### Computed minimum direct gap, density, volume per atom and effective hole mass of crystals that contain indium

For 19 crystals that contain indium, the minimum direct gap, density, volume per atom and effective hole mass given here were computed at the PBEsol level using the unnamed plane-wave code.

| crystal | structure | minimum direct gap (eV) | density (g/cm³) | volume per atom (Å³) | hole mass (mₑ) |
|---|---|---|---|---|---|
| Al2GaInSb4 | Pmm2 | 0.5 | 5.0 | 30.3 | 0.09 |
| GaIn5P6 | P31m | 0.7 | 4.7 | 24.4 | 0.16 |
| In2CdTe4 | I-4 | 0.8 | 5.9 | 34.5 | 0.17 |
| Al2In3P5 | R3m | 1.2 | 3.9 | 23.3 | 0.24 |
| AlGaInP3 | C222_1 | 1.5 | 3.9 | 21.9 | 0.24 |
| ScIn3N4 | P3m1 | 0.6 | 6.1 | 15.1 | 0.31 |
| Sc3InN4 | R-3m | 1.6 | 5.5 | 11.5 | 0.39 |
| Sc3InN4 | Cmmm | 0.7 | 5.5 | 11.5 | 0.43 |
| CaGaInTe4 | I-4 | 0.8 | 5.4 | 32.0 | 0.49 |
| Ba3In2Se3O3 | Imm2 | 0.5 | 5.6 | 24.8 | 0.58 |
| Sc4InBN6 | P3m1 | 1.0 | 4.1 | 13.2 | 0.63 |
| YSc4InN6 | Cm | 1.0 | 5.4 | 11.9 | 0.64 |
| Al2InB2N5 | R3m | 1.0 | 4.5 | 9.5 | 0.67 |
| Y2ScInN4 | C2/m | 1.4 | 6.3 | 13.1 | 0.68 |
| Ca2In2O5 | C2/c | 1.1 | 5.3 | 13.6 | 0.68 |
| Sc2InBN4 | R-3m | 1.9 | 5.6 | 10.1 | 0.71 |
| Ba2GaIn3O8 | P3 | 1.6 | 5.4 | 18.1 | 0.88 |
| YAlGaInO6 | R3 | 2.9 | 6.2 | 10.7 | 2.15 |
| ScGa2InO6 | P-3m1 | 2.3 | 5.8 | 11.2 | 2.22 |

Crystals with a larger effective hole mass tend to have a smaller volume per atom, although the trend is not without exceptions. One departure concerns Ba2GaIn3O8 and Sc3InN4 (R-3m). The effective hole mass is 0.88 mₑ for Ba2GaIn3O8 and 0.39 mₑ for Sc3InN4 (R-3m), while the volume per atom is 18.1 Å³ and 11.5 Å³ respectively, so the volume per atom of Ba2GaIn3O8 is larger despite the larger effective hole mass.